Listed below are the maximum shift of a host atom, outward shift of the neighbours and defect formation energy of 11 germanium vacancies. All values were obtained from calculations with SevenNet-0 in SevenNet.

| crystal | crystal structure | defect | max. shift of a host atom (Å) | mean outward shift of neighbours (Å) | defect formation energy (eV) |
|---|---|---|---|---|---|
| Mg2Ge | antifluorite | Ge vacancy, cell of 23 atoms | 0.047 | 0.0 | 1.255 |
| LaAuGe | P6_3mc | Ge vacancy, cell of 23 atoms | 0.157 | -0.2 | 1.486 |
| MoSiGe | I4mm | Ge vacancy, cell of 26 atoms | 0.218 | 0.0 | 0.629 |
| Si7Ge | R3m | Ge vacancy, cell of 31 atoms | 0.259 | -0.2 | 2.269 |
| SiGe | Imm2 | Ge vacancy (next to 2 Ge and 2 Si), cell of 31 atoms | 0.324 | -0.3 | 1.747 |
| Si13Ge3 | Cm | Ge vacancy (site 1 of 3), cell of 31 atoms | 0.326 | -0.2 | 2.055 |
| Ge7Sn | P-43m | Ge vacancy (next to 4 Ge), cell of 31 atoms | 0.344 | -0.3 | 0.988 |
| GeSn | P-3m1 | Ge vacancy (next to 1 Ge and 3 Sn), cell of 31 atoms | 0.442 | -0.4 | 0.727 |
| Si3Ge3SnC | R3m | Ge vacancy, cell of 31 atoms | 0.862 | -0.3 | 0.733 |
| Ge3Sn | P6_3mc | Ge vacancy (next to 4 Ge), cell of 31 atoms | 2.076 | -0.6 | 0.692 |
| SiGe3 | P3m1 | Ge vacancy (site 5 of 9), cell of 35 atoms | 2.130 | -0.6 | 1.355 |

For most entries, a larger outward shift of the neighbours is accompanied by a smaller maximum shift of a host atom. This does not hold for the Ge vacancy in MoSiGe and the Ge vacancy in LaAuGe. The outward shift of the neighbours of the Ge vacancy in MoSiGe is larger (0.0 Å against -0.2 Å), but its maximum shift of a host atom is larger (0.218 Å against 0.157 Å). Of the crystals listed, the Ge vacancy in SiGe3 has the largest maximum shift of a host atom, at 2.130 Å, and the Ge vacancy in Mg2Ge the smallest, at 0.047 Å.

Defect energies are for neutral defects, with atoms exchanged with the pure elements.